For 7 crystals of space group Cm I calculated the band gap and mean nearest-neighbour distance with r2SCAN+D3(BJ)-ATM, using the unnamed plane-wave code, and collected the results below. The mean atomic mass is simply taken from each formula and isn't part of the calculated results.

```
crystal	band gap (eV)	mean nearest-neighbour distance (Å)	mean atomic mass (u)
Al2GaInTeSe3	1.5	2.49	75
Cs4GeSnI11Cl	0.1	3.04	120
Al7AsP6	1.8	2.37	32
AlGa4InN6	2.2	1.93	42
In7AsP6	0.9	2.55	76
MgZn3Se4	2.2	2.46	67
Ga7AsP6	1.8	2.36	53
```

As a rule, though with exceptions, the mean nearest-neighbour distance is larger where the mean atomic mass is higher. AlGa4InN6 and Al7AsP6 go against this. AlGa4InN6 has the higher mean atomic mass of the two (42 u against 32 u), yet its mean nearest-neighbour distance is smaller: 1.93 Å against 2.37 Å. The largest mean nearest-neighbour distance belongs to Cs4GeSnI11Cl (3.04 Å), the smallest to AlGa4InN6 (1.93 Å).